Formation energy and volume per atom of crystals that contain tantalum

Calculated values of the formation energy and volume per atom for 12 crystals that contain tantalum are summarized below. The calculations used vdW-DF2 as implemented in SIESTA. The column for the mean atomic mass is derived from the formula rather than from the calculations.

| crystal | formation energy (eV/atom) | mean atomic mass (u) | volume per atom (Å³) |
|---|---|---|---|
| TaCu (CsCl type) | 0.187 | 122 | 15.95 |
| TaCu (NiAs type) | 0.588 | 122 | 17.42 |
| HfTaC2 (R-3m) | -0.871 | 96 | 12.45 |
| ZrTaC2 (R-3m) | -0.844 | 74 | 12.74 |
| Ta3RhO8 (P2/m) | -2.680 | 64 | 12.71 |
| Ta2O5 (Pmmn) | -3.207 | 63 | 14.64 |
| Ta2O5 (Cmmm) | -3.206 | 63 | 14.60 |
| Ta2O5 (I4/mmm) | -3.060 | 63 | 19.71 |
| Ta2O5 (Pbam) | -3.138 | 63 | 17.36 |
| Ta2Zn2O7 (C2/m) | -2.734 | 55 | 14.35 |
| TaNbO5 (Pmc2_1) | -3.012 | 51 | 17.59 |
| ScTaSi2O8 (I-4m2) | -3.228 | 34 | 11.03 |

The volume per atom ranges from 11.03 Å³ for ScTaSi2O8 to 19.71 Å³ for Ta2O5 (I4/mmm). Within this table, the volume per atom and the formation energy show no clear relation.